**Calculated band gaps for a set of crystals of space group P3m1**

For 8 crystals of space group P3m1, the band gaps listed in the table are results of calculations carried out with CP2K at the rev-vdW-DF2 level. The geometries entering these calculations stem from an earlier relaxation with PBE+D3(BJ). Mean atomic masses are included for reference and follow from the formulas rather than from any calculation.

| crystal | mean atomic mass (u) | band gap (eV) |
|---|---|---|
| W4TeSe7 | 117.98 | 0.66 |
| Ga2SeS | 62.62 | 0.83 |
| HfSeS | 96.51 | 0.20 |
| ZrSnSeS3 | 64.18 | 0.38 |
| Ga2Au2Se3S | 100.29 | 0.00 |
| NbWSeS3 | 75.32 | 0.00 |
| Sn2TeS3 | 76.87 | 0.00 |
| Nb4TeSeS6 | 64.21 | 0.00 |

A similar mean atomic mass does not guarantee a similar band gap: ZrSnSeS3 and Nb4TeSeS6, with 64.18 u and 64.21 u, have band gaps of 0.38 eV and 0.00 eV. Across the table, the mean atomic mass and the band gap appear largely unrelated.